For 7 crystals of space group R3, the minimum direct gaps were calculated with LDA using GPAW, and the results are collected in the table below. The geometries used here were obtained from an earlier relaxation with r2SCAN. Note on the mean atomic mass: it follows from the composition and is not an output of the calculations.

\begin{tabular}{lrr}
\hline
crystal & minimum direct gap (eV) & mean atomic mass (u) \\
\hline
LuScAlInO6 & 3.6 & 46 \\
LuAlGa2O6 & 3.3 & 44 \\
BaSrScNbO6 & 2.8 & 46 \\
ZnCdSn2O6 & 1.3 & 51 \\
LuAlGa2S6 & 1.1 & 53 \\
LuAlGa2Se6 & 0.4 & 82 \\
Si5Ge7 & 0.3 & 54 \\
\hline
\end{tabular}

The minimum direct gap ranges from 0.3 eV for Si5Ge7 to 3.6 eV for LuScAlInO6. Sorting the table by minimum direct gap shows the mean atomic mass generally decreasing, with some exceptions. For LuScAlInO6 and LuAlGa2O6 the pattern is reversed: LuScAlInO6 has the larger minimum direct gap (3.6 eV vs 3.3 eV) but the higher mean atomic mass (46 u vs 44 u). The 4 crystals that contain oxygen have a mean minimum direct gap of 2.8 eV, compared with 0.6 eV for the rest. These results say nothing about whether every crystal listed can actually be made. Some are known only as calculated structures.